# Crystals that contain silicon: longitudinal speed of sound, birefringence and transverse speed of sound

For 13 crystals that contain silicon, we calculated the longitudinal speed of sound, birefringence and transverse speed of sound. The calculations used PBEsol and were carried out in Quantum ESPRESSO 7.5.

```
crystal       structure  longitudinal speed of sound (km/s)  birefringence, extraordinary less ordinary index  transverse speed of sound (km/s)
ZnSiN2             R-3m                                 8.4                                            0.1570                              4.63
Mg2SiSnN4           I-4                                 7.7                                            0.0894                              4.22
MgCu2SiS4         I-42m                                 6.0                                            0.0879                              2.92
SiC              P6_3mc                                12.1                                            0.0576                              7.60
SiO2             rutile                                11.6                                            0.0475                              7.04
Si4PbC5             I-4                                 8.5                                            0.0196                              5.27
Si4SnC5             I-4                                 9.8                                            0.0140                              6.11
TiSi3C4           P-43m                                10.1                                            0.0000                              5.65
Mg4SiPbO8         F-43m                                 6.8                                            0.0000                              3.63
SiC         zinc blende                                12.1                                            0.0000                              7.62
Ti3SiC4           P-43m                                 8.1                                            0.0000                              3.56
TiSi4GeN8         F-43m                                10.5                                            0.0000                              6.12
ZrPtSi     half-Heusler                                 5.3                                            0.0000                              2.69
```

Among the crystals, 3 contain nitrogen. Their mean birefringence is 0.0821, compared with 0.0227 for the others. Sorting the crystals by birefringence does not sort them by longitudinal speed of sound in any recognisable way.